Here we look at 13 crystals that contain gallium. Their maximum zone-centre phonon frequency without LO shift and formation energy, as listed below, are results of calculations with PET-MAD-S 1.6, performed in UPET 0.3.1. We should point out that the mean atomic mass is simply obtained from the formula and was not calculated.

```
crystal        structure  max. phonon at Γ, no LO shift (cm⁻¹)  formation energy (eV/atom)  mean atomic mass (u)
Sc2GaN3            P-3m1                                696.30                       -1.54                 33.61
YScGaN3             C2/c                                649.78                       -1.36                 40.93
Ga2In2N3F3            R3                                761.16                       -1.22                 46.81
Y3ScGa4In4N12       P3m1                                631.97                       -0.67                 50.75
ScGaAs2             R-3m                                222.38                       -0.66                 66.13
ScGaIn4N6             Cm                                622.27                       -0.49                 54.83
AlGa3Sb2P2          Amm2                                382.75                       -0.33                 67.70
LiGa2             P6/mmm                                269.21                       -0.30                 48.80
AlGa5InSb7           R3m                                317.05                       -0.23                 95.91
V2Ga              I4/mmm                                256.99                       -0.23                 57.20
Ga3In2Sb5            R3m                                215.44                       -0.22                104.76
GaSbAsP             Pmm2                                279.47                        0.15                 74.34
Zn4GaInOs2          R-3m                                210.93                        0.34                103.32
```

Broadly speaking, the formation energy decreases as the maximum zone-centre phonon frequency without LO shift increases in this set, so that a higher maximum zone-centre phonon frequency without LO shift generally means a lower formation energy. The trend does not hold for AlGa5InSb7 and ScGaAs2. Although the maximum zone-centre phonon frequency without LO shift of AlGa5InSb7 is higher (317.05 cm⁻¹ compared with 222.38 cm⁻¹), its formation energy of -0.23 eV/atom is higher than the -0.66 eV/atom of ScGaAs2. One more exception can be observed. Here GaSbAsP shows a higher maximum zone-centre phonon frequency without LO shift than V2Ga, with 279.47 cm⁻¹ against 256.99 cm⁻¹, while the formation energy of GaSbAsP (0.15 eV/atom) is higher than that of V2Ga (-0.23 eV/atom).